# Crystals of space group Amm2: mean nearest-neighbour distance, formation energy and density

Listed below are 11 crystals of space group Amm2 together with their mean nearest-neighbour distance, formation energy and density. All values were calculated with PBEsol using VASP 6.6.1.

| crystal | mean nearest-neighbour distance (Å) | formation energy (eV/atom) | density (g/cm³) |
|---|---|---|---|
| KPbBr3 | 3.0526 | −1.3465 | 4.3 |
| Ca2AlSb | 2.9833 | −0.6098 | 3.4 |
| Zr2Pb2Te3Se3 | 2.7754 | −0.6731 | 6.3 |
| Ga3InSb4 | 2.6702 | −0.0913 | 5.6 |
| Cd3PbS4 | 2.5601 | −0.4977 | 5.2 |
| Ga2In6SbAs7 | 2.5596 | −0.1908 | 5.6 |
| Mn3CrGa2 | 2.4003 | −0.1457 | 8.6 |
| Ni5PtSi3 | 2.2867 | −0.6063 | 9.1 |
| Hf2NbMoO8 | 2.0812 | −2.8582 | 9.0 |
| BaTi2PbO6 | 2.0303 | −2.8154 | 7.1 |
| Rb2KTa3B2O12 | 1.8496 | −2.7094 | 6.0 |

- Mean nearest-neighbour distance and density tend to run in opposite directions: where the mean nearest-neighbour distance is larger, the density is mostly lower.
- Mn3CrGa2 and Rb2KTa3B2O12 go against this. Although the mean nearest-neighbour distance of Mn3CrGa2 (2.4003 Å) is larger than that of Rb2KTa3B2O12 (1.8496 Å), a higher density is obtained for Mn3CrGa2: 8.6 g/cm³ against 6.0 g/cm³.
- Among the listed crystals, the mean nearest-neighbour distance is largest for KPbBr3, at 3.0526 Å, and smallest for Rb2KTa3B2O12, at 1.8496 Å.